Calculated band gap and volume per atom of crystals of space group R-3

The table lists the band gap and volume per atom of 11 crystals of space group R-3, calculated with PBE in VASP. The mean atomic mass comes from the formula alone, not from the calculations.

```
crystal     mean atomic mass (u)  band gap (eV)  volume per atom (Å³)
ZnNiC2O6                      24            1.7                  9.53
MgSnB2O6                      26            3.6                  9.94
Ba2CdB6O12                    31            4.3                 12.84
YAlO3                         33            4.8                 11.52
TiSn3O8                       44            1.8                 11.10
Pr2TiAlO6                     45            0.0                 11.52
ZnIn2GeO6                     46            1.2                 11.62
La2AlBiO6                     61            2.0                 14.15
AgBiO3                        73            0.0                 15.32
FeMo6Se8                      84            0.0                 20.21
PdPt3Bi8                     197            0.0                 26.59
```

Crystals with a higher mean atomic mass mostly have a smaller band gap. YAlO3 and ZnNiC2O6 run against this tendency. YAlO3 has the higher mean atomic mass, 33 u against 24 u, but its band gap, 4.8 eV, is larger than the 1.7 eV of ZnNiC2O6. The same deviation also occurs for La2AlBiO6 and Pr2TiAlO6. With 61 u, La2AlBiO6 has the higher mean atomic mass of the two (Pr2TiAlO6: 45 u), yet its band gap of 2.0 eV is larger than the 0.0 eV of Pr2TiAlO6.